### Results for crystals that contain tungsten: band gap, effective hole mass and volume per atom

Calculated with PBE+D3(BJ) in VASP 6.6.1, the band gap, effective hole mass and volume per atom of 10 crystals that contain tungsten are collected in the table below. The column for mean atomic mass is derived from the formula alone.

```
crystal            mean atomic mass (u)  band gap (eV)  hole mass (mₑ)  volume per atom (Å³)
WMo3S8 (P-6m2)                       61          0.778           0.717                 17.30
W3MoS8 (Cm)                          75          0.873           0.645                 17.32
WMo2Se2S4 (Cm)                       74          0.795           0.736                 18.10
W4TeS7 (P3m1)                        91          0.351           0.944                 18.16
W4TeS7 (Cm)                          91          0.906           0.755                 18.46
W2TeS3 (Pmc2_1)                      99          0.758           0.834                 19.24
W3MoTe2SeS5 (Pm)                     95          0.586           0.898                 19.58
W3MoSe8 (P-6m2)                     107          0.804           0.881                 19.84
W3MoTe2Se6 (P3m1)                   115          0.597           0.969                 20.89
W3MoTe4Se4 (Pmm2)                   123          0.687           1.198                 22.22
```

With 0.906 eV, W4TeS7 (Cm) has the largest band gap listed, while W4TeS7 (P3m1) has the smallest at 0.351 eV. In most cases, the crystals whose band gap is larger have a smaller effective hole mass.

Not every pair follows this. For W4TeS7 (Cm), the band gap is larger than for WMo3S8 (0.906 eV against 0.778 eV), but the effective hole mass is larger (0.755 mₑ against 0.717 mₑ). The 6 crystals that contain tellurium have a mean band gap of 0.647 eV, the others one of 0.812 eV.